The following 6 sheets that contain indium were calculated with r2SCAN+D4. The program was VASP 6.6.1. The table shows their effective hole mass and effective electron mass. A prior relaxation with PBE+D3(BJ) provided the crystal structures.

| crystal | form | hole mass (mₑ) | electron mass (mₑ) |
|---|---|---|---|
| InSbSe3 | single layer | 0.38 | 0.153 |
| GaIn3Se4 | 2 layers | 2.40 | 0.169 |
| InSe | 2 layers | 1.84 | 0.171 |
| Ga2In4Se5S | 2 layers | 2.24 | 0.184 |
| In4Se3S | 2 layers | 2.69 | 0.190 |
| In6TeSe4S | single layer | 0.32 | 0.211 |

Here the effective hole mass does not follow the effective electron mass in any clear way. The effective electron mass reaches its maximum for In6TeSe4S and its minimum for InSbSe3. The two values are 0.211 mₑ and 0.153 mₑ. The mean effective electron mass is 0.195 mₑ among the 3 crystals that contain sulfur. It is 0.164 mₑ among all other entries.